Each row gives distance to the site's neighbours and change in volume per atom for one of 17 point defects in crystals that contain sulfur. The numbers were calculated with r2SCAN, using VASP.

| crystal | crystal structure | defect | mean distance to neighbours (Å) | change in volume (%) |
|---|---|---|---|---|
| CoAsS | P2_13 | 12.5% P | 2.275 | 0.043 |
| ZnCd3S4 | P-43m | Al-doped, cell of 32 atoms | 2.287 | 1.135 |
| HgS | zinc blende | Al-doped, cell of 32 atoms | 2.292 | -0.848 |
| CuS | P6_3/mmc | 16.7% As | 2.329 | 1.609 |
| Zn6SeS5 | P3m1 | As-doped, cell of 48 atoms | 2.404 | 0.539 |
| AlCuSeS | R3m | 14.3% Pt | 2.410 | 0.501 |
| Cr2CdS4 | spinel | 12.5% P | 2.427 | -0.031 |
| Hf2S | P6_3/mmc | C-doped, cell of 24 atoms | 2.437 | -1.605 |
| Cd2HgSeS2 | P3m1 | Mn-doped, cell of 24 atoms | 2.479 | -1.256 |
| TiS2 | Fd-3m | 12.5% Se | 2.563 | 1.931 |
| Li3NbS4 | P-43m | 16.7% Ga | 2.709 | 6.011 |
| SnSeS | C2 | Sb-doped, cell of 24 atoms | 2.731 | 0.265 |
| CuAgS | Pnma | Cl-doped, cell of 24 atoms | 2.749 | 2.524 |
| ZrSiS | P4/nmm | Sb-doped, cell of 24 atoms | 2.775 | 2.429 |
| Mg4HgS5 | R3m | Br-doped, cell of 30 atoms | 2.897 | 2.565 |
| TlBiS2 | R-3m | 25% P, +1.5% biaxial strain in the (0001) plane | 2.907 | -4.394 |
| Pb2SeS | R-3m | 14.3% P | 2.922 | -0.732 |

The table shows no clear link between change in volume per atom and distance to the site's neighbours. The distance to the site's neighbours ranges from 2.275 Å for CoAsS with 12.5% P to 2.922 Å for Pb2SeS with 14.3% P.